**Computed elastic constant C33, minimum optical phonon frequency, elastic constant C12 and shear modulus for a set of crystals of four elements**

For 11 crystals of four elements, the elastic constant C33, minimum optical phonon frequency, elastic constant C12 and shear modulus were calculated with SevenNet-0 in SevenNet 0.13.0, and the table gathers the results.

| crystal | structure | C33 (GPa) | min. optical phonon at Γ (cm⁻¹) | C12 (GPa) | shear modulus (GPa) |
|---|---|---|---|---|---|
| InAuPdSn | P3m1 | 132.5 | 54 | 76.4 | 11 |
| AlGa2InSb4 | R3m | 64.5 | 31 | 31.4 | 14 |
| CdPbSeS | R3m | 89.0 | 50 | 50.8 | 17 |
| VMnZnAl9 | P-6m2 | 102.6 | −49 | 88.6 | 18 |
| AlGaIn2S6 | P-6m2 | 108.1 | −66 | 71.7 | 20 |
| Al5SbAs2P2 | R3m | 129.5 | 47 | 48.9 | 31 |
| Mg4GeSnO8 | P3m1 | 287.3 | 73 | 74.7 | 36 |
| GaCuSn2O6 | R3 | 173.3 | 94 | 141.2 | 49 |
| Co3Pd3Si2Ge | P-6 | 254.8 | 93 | 142.3 | 50 |
| LuYO2F2 | R3m | 187.6 | 111 | 100.6 | 63 |
| ZrHfSnO6 | P3m1 | 235.9 | 86 | 136.3 | 85 |

A higher shear modulus generally goes with a higher elastic constant C33 here, although individual crystals may not follow it. One pair that goes against it is VMnZnAl9 and InAuPdSn. Although VMnZnAl9 has the higher shear modulus, 18 GPa compared with 11 GPa, its elastic constant C33 of 102.6 GPa is lower than the 132.5 GPa of InAuPdSn. No other crystal in the table reaches the shear modulus of ZrHfSnO6, 85 GPa, and none falls below that of InAuPdSn, 11 GPa. Imaginary phonon frequencies appear in the table as negative numbers. Any such entry means the structure, as shown, is not stable.